### Computed maximum zone-centre phonon frequency without LO shift, minimum direct gap and volume per atom of selected crystals of three elements

Below are the maximum zone-centre phonon frequency without LO shift, minimum direct gap and volume per atom of 7 crystals of three elements. All values were calculated with N12 in VASP.

```
crystal	max. phonon at Γ, no LO shift (cm⁻¹)	minimum direct gap (eV)	volume per atom (Å³)
SrTiO3 (I4/mcm)	822.04	1.868	11.7
Al3SbAs2 (Imm2)	357.28	1.102	24.2
BaSiO3 (cubic perovskite)	537.97	2.106	10.6
AgGaS2 (I-42d)	356.69	1.451	21.0
MgTiO3 (R3c)	788.55	3.555	10.0
Al3BiAs2 (Imm2)	354.71	0.621	25.1
BaZn3O4 (Cmmm)	598.72	0.724	15.4
```

The highest maximum zone-centre phonon frequency without LO shift belongs to SrTiO3, at 822.04 cm⁻¹, while Al3BiAs2 has the lowest, at 354.71 cm⁻¹. Crystals with a higher maximum zone-centre phonon frequency without LO shift mostly have a smaller volume per atom.

Compared with BaSiO3, SrTiO3 has a higher maximum zone-centre phonon frequency without LO shift (822.04 cm⁻¹ against 537.97 cm⁻¹) but a larger volume per atom (11.7 Å³ against 10.6 Å³), which runs against the trend. Taking the 4 crystals that contain oxygen separately, their mean maximum zone-centre phonon frequency without LO shift is 686.82 cm⁻¹, compared with 356.23 cm⁻¹ for the remaining crystals.